Below are 11 crystals of four elements with their volume per atom, longitudinal speed of sound and Young's modulus, each calculated with MACE-MPA-0 using MACE.

```
crystal      structure  volume per atom (Å³)  longitudinal speed of sound (km/s)  Young's modulus (GPa)
Zn4Te2SeS         P3m1                 25.84                                3.87                   53.5
In2Au2SnSb        Amm2                 25.84                                2.80                   26.5
Zn3CdHg2S6          Cm                 23.37                                4.01                   57.6
Mg2ZnCdS4           Pm                 23.15                                5.12                   53.6
AgAu3Bi4O8        Imm2                 18.56                                2.77                   43.9
CoPtIr2Si4          Pm                 14.05                                5.35                  232.8
BaCaSn2O6       P4/mmm                 14.04                                6.42                  202.3
Li2TaNbO6         Pmm2                 13.00                                5.91                  135.4
Fe2Ni6Pd3Pt       Pmm2                 12.75                                5.28                  208.4
NaLaRu2O6       P4/mmm                 12.50                                6.21                  130.2
Ta3Nb3CN5           Cm                 10.89                                6.96                  431.9
```

- The volume per atom and the longitudinal speed of sound tend to move in opposite directions, so a larger volume per atom usually comes with a lower longitudinal speed of sound.
- Compare Zn4Te2SeS and AgAu3Bi4O8. The volume per atom is larger for Zn4Te2SeS (25.84 Å³ against 18.56 Å³), but the longitudinal speed of sound of Zn4Te2SeS is higher (3.87 km/s against 2.77 km/s), contrary to the trend.
- A second exception is BaCaSn2O6 against Fe2Ni6Pd3Pt: BaCaSn2O6 has the larger volume per atom (14.04 Å³ against 12.75 Å³), yet its longitudinal speed of sound of 6.42 km/s is higher than the 5.28 km/s of Fe2Ni6Pd3Pt.